### Calculated Debye temperature and maximum zone-centre phonon frequency without LO shift for crystals that contain rhodium

Below you'll find Debye temperature and maximum zone-centre phonon frequency without LO shift of 10 crystals that contain rhodium, as calculated with LDA in GPAW. Keep in mind that the mean atomic mass is simply worked out from the formula.

| crystal | mean atomic mass (u) | elastic Debye temperature (K) | max. phonon at Γ, no LO shift (cm⁻¹) |
|---|---|---|---|
| HfRhAs (half-Heusler) | 119 | 303.47 | 220.7 |
| TiRhSb (half-Heusler) | 91 | 346.25 | 238.9 |
| ScRhSe (half-Heusler) | 76 | 309.99 | 242.5 |
| ScRhS (half-Heusler) | 60 | 327.55 | 263.2 |
| TiRhAs (half-Heusler) | 75 | 371.37 | 265.1 |
| AlRh (CsCl type) | 65 | 488.92 | 287.5 |
| Al3Rh (P-6m2) | 46 | 341.10 | 352.3 |
| Al3Rh (Cu3Au type) | 46 | 428.13 | 370.4 |
| LiMgRhSn (F-43m) | 63 | 359.04 | 376.6 |
| Al2CuRh (P4/mmm) | 55 | 460.34 | 378.4 |

In general, a higher Debye temperature comes with a higher maximum zone-centre phonon frequency without LO shift in this table. Against the tendency, AlRh and LiMgRhSn stand the other way round in maximum zone-centre phonon frequency without LO shift: AlRh has the higher Debye temperature (488.92 K vs. 359.04 K), but a maximum zone-centre phonon frequency without LO shift of 287.5 cm⁻¹, which is lower than 376.6 cm⁻¹. Take TiRhSb and Al3Rh (P-6m2): almost equal in Debye temperature, at 346.25 K and 341.10 K, but clearly apart in maximum zone-centre phonon frequency without LO shift, at 238.9 cm⁻¹ and 352.3 cm⁻¹. If you take the 4 crystals that contain aluminium, their Debye temperature averages 429.62 K, while the rest come to 336.28 K. For HfRhAs the Debye temperature is 303.47 K, the lowest in the set, whereas AlRh reaches 488.92 K, the highest.